# Table of effective hole mass, mean nearest-neighbour distance, minimum direct gap and formation energy for crystals that contain lead

Listed below are the effective hole mass, mean nearest-neighbour distance, minimum direct gap and formation energy of 8 crystals that contain lead. All values were obtained from PBEsol calculations in CP2K 2026.2.

| crystal | hole mass (mₑ) | mean nearest-neighbour distance (Å) | minimum direct gap (eV) | formation energy (eV/atom) |
|---|---|---|---|---|
| ZnPb4TeSe4 (P3m1) | 0.53 | 2.829 | 0.895 | −0.5274 |
| Ti2GePbO6 (P4mm) | 0.65 | 1.954 | 2.571 | −2.3587 |
| NbInPb2O6 (P4/mmm) | 0.66 | 2.164 | 1.594 | −1.7339 |
| Si2SnPbO8 (Pmmm) | 1.67 | 1.861 | 0.360 | −1.7695 |
| BaZn4Pb7S12 (Pm) | 0.40 | 2.545 | 1.391 | −0.7686 |
| Cd2Pb6Se5S3 (Pm) | 0.20 | 2.942 | 0.323 | −0.5340 |
| ZrTi2Pb3O9 (Cm) | 0.49 | 2.032 | 2.455 | −2.4112 |
| Cs2SnPbCl6 (P4/mmm) | 0.12 | 3.030 | 1.122 | −1.5511 |

In general, the mean nearest-neighbour distance is smaller where the effective hole mass is larger. ZnPb4TeSe4 and BaZn4Pb7S12 do not follow this trend. ZnPb4TeSe4 has the larger effective hole mass (0.53 mₑ against 0.40 mₑ), but its mean nearest-neighbour distance is larger (2.829 Å against 2.545 Å). The mean nearest-neighbour distance ranges from 1.861 Å for Si2SnPbO8 to 3.030 Å for Cs2SnPbCl6.